# Calculated volume per atom and c-axis phonon-limited resistivity at 300 K for a set of crystals that contain carbon

Listed below are 16 crystals that contain carbon together with their volume per atom and c-axis phonon-limited resistivity at 300 K. These quantities were computed with r2SCAN, and the calculations were run in the unnamed code. Unlike the other quantities, the mean atomic mass is determined by the formula alone and was not calculated.

```
crystal	mean atomic mass (u)	volume per atom (Å³)	c-axis phonon-limited resistivity at 300 K (μΩ cm)
Ti3C2 (P-3m1)	33.5	12.070	94.6
TaAlMoC (P-6m2)	79.0	13.790	81.0
ZrHf3Al2C2 (P3m1)	88.1	16.751	55.2
Ti4CN2 (I-4m2)	33.1	11.001	51.8
Zr4CN2 (I-4m2)	57.8	14.213	49.7
Ti4InSnC2 (P-6m2)	56.1	14.944	39.9
Ti3WC4 (I4/mmm)	46.9	10.103	35.2
NbWCN (P3m1)	75.7	10.695	33.1
TaNbC2 (R-3m)	74.5	11.185	26.2
Hf2RuC (P6_3/mmc)	117.5	15.099	20.8
Zr3C2N (P-3m1)	52.0	12.759	18.0
HfTiCN (P4/mmm)	63.1	10.981	16.3
Hf3C2N (P-3m1)	95.6	12.222	15.3
Zr2CN (R-3m)	52.1	12.579	13.2
Hf2CN (R-3m)	95.7	12.060	11.8
Ti2CN (P-6m2)	30.4	11.531	9.8
```

The values given here reveal no systematic dependence of the c-axis phonon-limited resistivity at 300 K on the volume per atom. A comparison of averages gives a mean c-axis phonon-limited resistivity at 300 K of 24.3 μΩ cm for the 9 crystals that contain nitrogen, against 50.4 μΩ cm for all other entries.

The c-axis phonon-limited resistivity at 300 K ranges from 9.8 μΩ cm for Ti2CN to 94.6 μΩ cm for Ti3C2. With volumes per atom of 12.070 Å³ and 12.222 Å³, Ti3C2 and Hf3C2N are nearly alike in this respect. Their c-axis phonon-limited resistivities at 300 K, however, are 94.6 μΩ cm and 15.3 μΩ cm respectively.